Data for crystals that contain gallium: bulk modulus, maximum zone-centre phonon frequency without LO shift and mean nearest-neighbour distance

In the table below, 11 crystals that contain gallium are listed together with their bulk modulus, maximum zone-centre phonon frequency without LO shift and mean nearest-neighbour distance, which were calculated with PET-OMAD-S using UPET 0.3.1.

| crystal | structure | bulk modulus (GPa) | max. phonon at Γ, no LO shift (cm⁻¹) | mean nearest-neighbour distance (Å) |
|---|---|---|---|---|
| Li3GaIn | R3m | 35.42 | 368.21 | 2.7272 |
| ScHfGa2Mo2 | Amm2 | 136.83 | 317.61 | 2.7027 |
| GaIn3Sb3As | Pmm2 | 44.45 | 204.73 | 2.7011 |
| AlGa2In3Sb6 | Cm | 44.91 | 298.84 | 2.6960 |
| Ga7Sb4As3 | R3m | 52.83 | 248.31 | 2.5227 |
| Ga2InP3 | I-4m2 | 72.41 | 347.50 | 2.3950 |
| Y5GaN6 | P-6m2 | 133.01 | 711.85 | 2.2529 |
| Ga2PN | P3m1 | 108.48 | 549.87 | 2.0638 |
| ScAl6GaN8 | Pm | 186.68 | 796.68 | 1.9033 |
| AlGaO3 | R3c | 223.96 | 691.29 | 1.8856 |
| GaBO3 | R-3c | 197.24 | 1222.97 | 1.5035 |

As a rule, the crystals with the higher bulk modulus are those with the smaller mean nearest-neighbour distance. This does not hold for ScHfGa2Mo2 and Ga7Sb4As3. The bulk modulus of ScHfGa2Mo2 is higher (136.83 GPa against 52.83 GPa), but its mean nearest-neighbour distance is larger (2.7027 Å against 2.5227 Å). Li3GaIn is found to have the largest mean nearest-neighbour distance in the table (2.7272 Å), while GaBO3 has the smallest (1.5035 Å).